# Results for films with (110) faces: minimum direct gap and surface energy

Calculations with PBE in Quantum ESPRESSO give the minimum direct gap and surface energy of 8 films with (110) faces. The table collects the results.

| crystal | crystal structure | film | minimum direct gap (eV) | surface energy (J/m²) |
|---|---|---|---|---|
| Y2Sc2InN5(110) | I4/mmm | 4.8 Å | 1.0 | 0.9 |
| ZnO(110) | zinc blende | 11.5 Å | 1.1 | 0.9 |
| AlP(110) | zinc blende | 13.6 Å | 1.4 | 0.9 |
| SrTe(110) | rock salt | 11.9 Å | 1.4 | 0.6 |
| Zn3SO2(110) | Cmc2_1 | 10.4 Å | 1.7 | 0.5 |
| CdS(110) | zinc blende | 6.3 Å | 1.7 | 0.4 |
| ZnS(110) | zinc blende | 7.7 Å | 2.4 | 0.4 |
| ZrO2(110) | I4_1/amd | 4.3 Å | 2.7 | 1.6 |

Consider the 3 crystals that contain sulfur. Their mean surface energy is 0.4 J/m². The remaining crystals average 1.0 J/m². The table gives no sign of a clear link between the minimum direct gap and the surface energy.